Data on crystals that contain silicon: minimum direct gap and effective hole mass

This table collects the calculated minimum direct gap and effective hole mass of 7 crystals that contain silicon. All values come from PBE calculations carried out in CP2K 2026.2.

```json
[
  {"crystal": "ZrSi4C5", "structure": "R3m", "minimum direct gap (eV)": 0.7, "hole mass (mₑ)": 0.3},
  {"crystal": "Ti3Si3N8", "structure": "R-3m", "minimum direct gap (eV)": 1.4, "hole mass (mₑ)": 0.7},
  {"crystal": "TiSi2C3", "structure": "I-4m2", "minimum direct gap (eV)": 0.9, "hole mass (mₑ)": 0.7},
  {"crystal": "TiNiSi", "structure": "half-Heusler", "minimum direct gap (eV)": 1.3, "hole mass (mₑ)": 1.1},
  {"crystal": "Y3Si6N11", "structure": "P4bm", "minimum direct gap (eV)": 3.1, "hole mass (mₑ)": 1.6},
  {"crystal": "SiCO4", "structure": "C222_1", "minimum direct gap (eV)": 6.9, "hole mass (mₑ)": 2.0},
  {"crystal": "Li2In2SiGe3O12", "structure": "P1", "minimum direct gap (eV)": 2.8, "hole mass (mₑ)": 2.7}
]
```

On the whole, a larger minimum direct gap goes with a larger effective hole mass. The tendency does not hold for Ti3Si3N8 and TiNiSi. Here the crystal with the larger minimum direct gap, Ti3Si3N8 (1.4 eV against 1.3 eV), has the smaller effective hole mass (0.7 mₑ against 1.1 mₑ).